Density and volume per atom of crystals that contain carbon

The table holds calculated density and volume per atom. It covers 8 crystals that contain carbon. The calculations used PBEsol in the unnamed plane-wave code.

```
crystal     structure  density (g/cm³)  volume per atom (Å³)
SiSnC8             P1              4.9                 8.162
Ti2Ta3V2C7       R-3m              9.7                10.043
TaWCN              Pm             15.4                10.540
Ta2NbC3          C2/m             12.4                10.968
Zr3CN2           C2/m              7.2                12.105
GeSnC2          P-4m2              6.5                13.838
HfNbC              Cm             10.6                14.748
SnC             I-4m2              6.6                16.440
```

SnC has the largest volume per atom in the table, 16.440 Å³. SiSnC8 has the smallest volume per atom, 8.162 Å³. No consistent relation between the volume per atom and the density appears in this set. Mean atomic mass divided by volume per atom gives density. The units u/Å³ convert to g/cm³ by a factor of 1.6605.